Table of elastic constant C11, orbital moment of the most magnetic element, magnetocrystalline anisotropy per volume and net spin moment per atom: crystals that contain manganese

For this table we calculated the elastic constant C11, orbital moment of the most magnetic element, magnetocrystalline anisotropy per volume and net spin moment per atom of 6 crystals that contain manganese, using LDA as implemented in the unnamed plane-wave code.

```
crystal            C11 (GPa)  orbital moment of the most magnetic element (μB)  magnetic anisotropy per volume, positive for an easy axis (MJ/m³)  net moment per atom (μB)
Mn4Co3Pt (P4/mmm)      281.0                                            0.0218                                                               6.34                       2.0
Mn3Ge2Sn (P6/mmm)      281.9                                            0.0289                                                               0.29                       0.9
MnCoRhGe (F-43m)       299.4                                            0.0184                                                               0.00                       1.2
Mn4Co3Ni (P4/mmm)      318.0                                            0.0147                                                              −0.01                       2.0
Mn4FeCo3 (P4/mmm)      328.1                                            0.0171                                                              −0.13                       1.8
Mn3Ge2Pb (P6/mmm)      274.6                                            0.0215                                                              −1.61                       0.9
```

Looking at elastic constant C11 and orbital moment of the most magnetic element side by side, most crystals with a higher elastic constant C11 show a lower orbital moment of the most magnetic element. The trend does not hold for Mn3Ge2Sn and Mn3Ge2Pb. Mn3Ge2Sn has a higher elastic constant C11 than Mn3Ge2Pb (281.9 GPa and 274.6 GPa). Its orbital moment of the most magnetic element of 0.0289 μB is still higher than the 0.0215 μB of Mn3Ge2Pb. Among the crystals in the table, Mn4FeCo3 has the highest elastic constant C11 at 328.1 GPa, and Mn3Ge2Pb has the lowest at 274.6 GPa. The 3 crystals that contain germanium have a mean elastic constant C11 of 285.3 GPa. The others average 309.0 GPa. For Mn4Co3Pt and Mn3Ge2Sn the elastic constant C11 is almost the same (281.0 GPa versus 281.9 GPa), yet the orbital moment of the most magnetic element of Mn4Co3Pt is 0.0218 μB and that of Mn3Ge2Sn is 0.0289 μB.